**Calculated electron affinity and surface energy for films with (110) faces**

The table lists electron affinity and surface energy for 8 films with (110) faces, all calculated with PBEsol in Quantum ESPRESSO.

```
crystal       crystal structure    film  electron affinity (eV)  surface energy (J/m²)
GaN(110)            zinc blende   4.8 Å                     4.3                    2.0
ScAsO4(110)            I4_1/amd   9.5 Å                     4.6                    0.8
GeS2(110)                 I-42d   9.8 Å                     4.7                    0.6
BiVO4(110)             I4_1/amd  10.3 Å                     5.2                    0.5
GaCuSe2(110)              I-42d   7.9 Å                     4.0                    0.4
ZnSe2(110)                 Pa-3   4.4 Å                     4.3                    0.3
NaBr(110)             rock salt   6.3 Å                     2.3                    0.3
RbK2Cl3(110)             I4/mmm  12.7 Å                     1.2                    0.1
```

Where the surface energy is higher, the electron affinity tends to be larger as well. GaN(110) goes against this: its surface energy is higher than that of BiVO4(110) (2.0 J/m² against 0.5 J/m²), yet its electron affinity of 4.3 eV is smaller than the 5.2 eV of BiVO4(110). Of all entries, GaN(110) shows the highest surface energy (2.0 J/m²) and RbK2Cl3(110) the lowest (0.1 J/m²).